The table lists the density and volume per atom of 18 crystals that contain phosphorus, calculated with PBE in the unnamed code.

| crystal | density (g/cm³) | volume per atom (Å³) |
|---|---|---|
| B2P (C2/m) | 2.75 | 10.6 |
| FeP3 (Cu3Au type) | 4.68 | 13.2 |
| MoB3P4 (P-43m) | 3.71 | 14.1 |
| NbP (CsCl type) | 6.84 | 15.0 |
| B2SbP3 (P6mm) | 4.25 | 15.4 |
| Si4P (P-1) | 3.00 | 15.9 |
| BP3 (I4/mmm) | 2.40 | 17.9 |
| Ga5InP6 (P4/mmm) | 4.99 | 18.0 |
| LaPt3P (P4/nmm) | 13.39 | 18.7 |
| SbP5 (Cmmm) | 4.01 | 19.1 |
| GaIn3P4 (Pm-3m) | 5.49 | 20.4 |
| Sc2GaP3 (P4/mmm) | 3.30 | 21.2 |
| SbP (rock salt) | 5.67 | 22.4 |
| Sn2P3 (P-3m1) | 4.42 | 24.8 |
| RbNaP3 (P6_3/mmc) | 2.55 | 26.3 |
| KCd2P2 (P6/mmm) | 3.88 | 27.9 |
| AlP5 (P-62m) | 1.63 | 30.9 |
| AlIn2As2P (P6/mmm) | 3.22 | 37.6 |

At the extremes of volume per atom lie AlIn2As2P, with 37.6 Å³, and B2P, with 10.6 Å³. Across these crystals, the density does not follow the volume per atom in any evident way. Dividing the mean atomic mass (in u) by the volume per atom (in Å³) and multiplying by 1.6605 yields the density in g/cm³. Crystals that contain boron, 4 in number, average 14.5 Å³ in volume per atom, while the rest average 22.2 Å³.

A slight overestimate of volume is common with PBE. The resulting densities therefore lie a little below experiment.